The following table holds the layer spacing, energy above the bulk and mean nearest-neighbour distance of 10 sheets that contain tellurium. Each value was obtained from a SevenNet-0+D3(BJ) calculation in SevenNet 0.13.0.

```
crystal         form  layer spacing (Å)  energy above the bulk (J/m²)  mean nearest-neighbour distance (Å)
MnBi2Te4    2 layers              13.71                          0.43                               2.9647
Bi2Te3      3 layers              10.17                          0.42                               3.0962
Bi2Te2Se    2 layers              10.00                          0.39                               3.0514
Bi3SbTe4S2  2 layers               9.83                          0.42                               2.9136
Sb2Te2Se    3 layers               9.82                          0.48                               2.9521
BiSbTeSe2   3 layers               9.61                          0.48                               2.8983
InTe        2 layers               8.70                          0.34                               2.8264
BiTeCl      3 layers               6.34                          0.26                               2.9913
Sb2Te2O     2 layers               5.84                          0.46                               2.5458
CuTeBr      2 layers               5.45                          0.43                               2.4996
```

The layer spacing ranges from 5.45 Å for CuTeBr to 13.71 Å for MnBi2Te4. Crystals with a larger mean nearest-neighbour distance tend to have a larger layer spacing as well. The tendency does not hold for BiTeCl and Bi3SbTe4S2. Although the mean nearest-neighbour distance is larger for BiTeCl, at 2.9913 Å compared with 2.9136 Å, its layer spacing of 6.34 Å is smaller than the 9.83 Å of Bi3SbTe4S2. Of the crystals in the table, 6 contain bismuth. Their layer spacing averages 9.94 Å, against 7.45 Å for the others.